### Point defects in crystals that contain barium: maximum shift of a host atom and maximum gap near the Fermi level

The 6 point defects in crystals that contain barium in the table below were treated with r2SCAN in the unnamed plane-wave code, and their calculated maximum shift of a host atom and maximum gap near the Fermi level are listed.

| crystal | crystal structure | defect | max. shift of a host atom (Å) | max. gap near the Fermi level (eV) |
|---|---|---|---|---|
| Ba2CuO2F | R-3m | O vacancy, cell of 41 atoms | 0.17 | 1.4 |
| BaAl2B2O7 | R32 | Ba vacancy, cell of 47 atoms | 0.13 | 5.2 |
| Ba3P4 | Fdd2 | Ba interstitial, cell of 29 atoms | 1.95 | 0.5 |
| KBa4Sb3O | I4/mcm | Ba interstitial, cell of 37 atoms | 1.59 | 0.8 |
| BaSrHf2O6 | Cmmm | Sr interstitial, cell of 31 atoms | 1.23 | 3.9 |
| Ba2TiPbO6 | P4mm | Pb-on-Ba antisite, cell of 40 atoms | 0.09 | 1.6 |

A larger maximum shift of a host atom is, on the whole, accompanied by a smaller maximum gap near the Fermi level. This tendency is not without exceptions. The Ba vacancy in BaAl2B2O7 has a larger maximum shift of a host atom than the Pb-on-Ba antisite in Ba2TiPbO6 (0.13 Å against 0.09 Å), yet its maximum gap near the Fermi level is larger (5.2 eV against 1.6 eV). The largest maximum shift of a host atom in the table is that of the Ba interstitial in Ba3P4 (1.95 Å), and the smallest is that of the Pb-on-Ba antisite in Ba2TiPbO6 (0.09 Å).